The 9 crystals of three elements in this table are compared by densities of states near the Fermi level. The calculations used RPBE and were run in VASP 6.6.1. All calculations used structures previously relaxed with r2SCAN. The mean atomic mass follows from the formula of each crystal and therefore does not depend on the calculations.

```
crystal           mean atomic mass (u)  DOS within 0.2 eV of the Fermi level (states/eV per atom)
Al3Cu2Rh (Fmm2)                   51.8                                                       0.39
Ga2SbAs (R3m)                     84.0                                                       0.02
BSbN2 (R3m)                       40.1                                                       0.23
ZrWC (P3m1)                       95.7                                                       0.52
In5AgTe3 (P-62m)                 118.3                                                       0.36
LiOsO3 (R-3c)                     49.0                                                       0.54
Pd6SiGe2 (P-6)                    90.2                                                       0.21
Ti3TaSi4 (Pmmm)                   54.6                                                       0.60
Ga3SbS4 (I4/mmm)                  57.4                                                       0.46
```

Here the mean atomic mass and the density of states near the Fermi level do not vary together in any recognizable way. The density of states near the Fermi level is highest for Ti3TaSi4 (0.60 states/eV per atom) and lowest for Ga2SbAs (0.02 states/eV per atom). Among the 3 crystals that contain antimony, the density of states near the Fermi level averages 0.24 states/eV per atom, and among the others it averages 0.44 states/eV per atom.